Transverse speed of sound and formation energy in crystals of space group Amm2 that contain boron

This entry lists 15 crystals of space group Amm2 that contain boron together with their transverse speed of sound and formation energy, which I obtained from MACE-MPA-0 calculations in MACE.

```
crystal        transverse speed of sound (km/s)  formation energy (eV/atom)
Ti5NiSi2B                                 4.268                      -0.681
ScNb2VB4                                  4.893                      -0.679
ScGaB2N4                                  3.730                      -0.674
VMnB2                                     5.294                      -0.656
Al3BP3N                                   4.250                      -0.598
NaBSe2                                    1.853                      -0.459
Al2GaBP3N                                 3.599                      -0.443
FeCo2Mo3B3                                3.739                      -0.382
Fe2CoMo3B3                                3.668                      -0.357
FeCoB2                                    4.556                      -0.353
Ta3B2C                                    2.733                      -0.336
Ga3BP3N                                   2.924                      -0.224
Ti5NiPb2B                                 2.390                      -0.200
Al2In4B2SbAs7                             2.116                      -0.051
Al2In4B2Sb7As                             1.910                       0.079
```

Crystals with a higher formation energy mostly have a lower transverse speed of sound, though not without exceptions. Ga3BP3N does not fit this: its formation energy is higher than that of NaBSe2 (-0.224 eV/atom against -0.459 eV/atom), yet its transverse speed of sound is higher (2.924 km/s against 1.853 km/s). Another case that does not fit is FeCoB2 compared with ScGaB2N4. The formation energy of FeCoB2 is higher (-0.353 eV/atom for FeCoB2, -0.674 eV/atom for ScGaB2N4), while its transverse speed of sound is higher (4.556 km/s for FeCoB2, 3.730 km/s for ScGaB2N4). The highest formation energy here belongs to Al2In4B2Sb7As, at 0.079 eV/atom. At the other end is Ti5NiSi2B, with -0.681 eV/atom.